### Sheets that contain sulfur and their calculated band gap, energy above the bulk and mean nearest-neighbour distance

Calculated values of the band gap, energy above the bulk and mean nearest-neighbour distance are reported for 6 sheets that contain sulfur. The unnamed code was used throughout, with r2SCAN+D4 as the method.

```
crystal             form  band gap (eV)  energy above the bulk (J/m²)  mean nearest-neighbour distance (Å)
Bi4SeS5     single layer          1.347                          0.24                               2.7784
GaInS2          3 layers          1.448                          0.24                               2.4298
In2SeS          2 layers          1.658                          0.21                               2.5844
Cu2SO4          2 layers          1.935                          0.55                               1.5943
In6Te2Se3S  single layer          1.959                          0.20                               2.6434
InS         single layer          2.369                          0.38                               2.5250
```

In most cases, the energy above the bulk is lower where the mean nearest-neighbour distance is larger. An exception is found for Bi4SeS5 and In2SeS. The mean nearest-neighbour distance of Bi4SeS5 is larger (2.7784 Å against 2.5844 Å), yet its energy above the bulk is higher (0.24 J/m² against 0.21 J/m²).